We compute the elastic constant C44 and elastic constant C11 of 11 crystals that contain germanium with GFN1-xTB, using tblite, and collect the results in the table.

| crystal | C44 (GPa) | C11 (GPa) |
|---|---|---|
| ZrSi4GeN8 (R3m) | 128.06 | 398 |
| GeC (R-3m) | 71.15 | 283 |
| GeSnC8 (R3m) | 58.66 | 524 |
| TiGe3C4 (P3m1) | 57.88 | 293 |
| Ge4Sn (I-4m2) | 33.95 | 106 |
| Ge4SnC3 (P3m1) | 32.44 | 162 |
| Si8Ge3Sn (P3m1) | 31.26 | 122 |
| Si5Ge3Sn2 (R3m) | 25.80 | 116 |
| Si3Ge3SnC (R3m) | 22.65 | 132 |
| Ge5Sn4Pb (R3m) | 18.00 | 82 |
| Ge3Sn4Pb (P3m1) | 14.31 | 81 |

The elastic constant C44 ranges from 14.31 GPa for Ge3Sn4Pb to 128.06 GPa for ZrSi4GeN8. Crystals with a higher elastic constant C11 mostly have a higher elastic constant C44 as well. One exception involves Si3Ge3SnC and Ge4Sn. The elastic constant C11 of Si3Ge3SnC is higher (132 GPa against 106 GPa), but its elastic constant C44 is lower (22.65 GPa against 33.95 GPa). For the 8 crystals that contain tin, the mean elastic constant C44 is 29.63 GPa, while the remaining crystals average 85.70 GPa.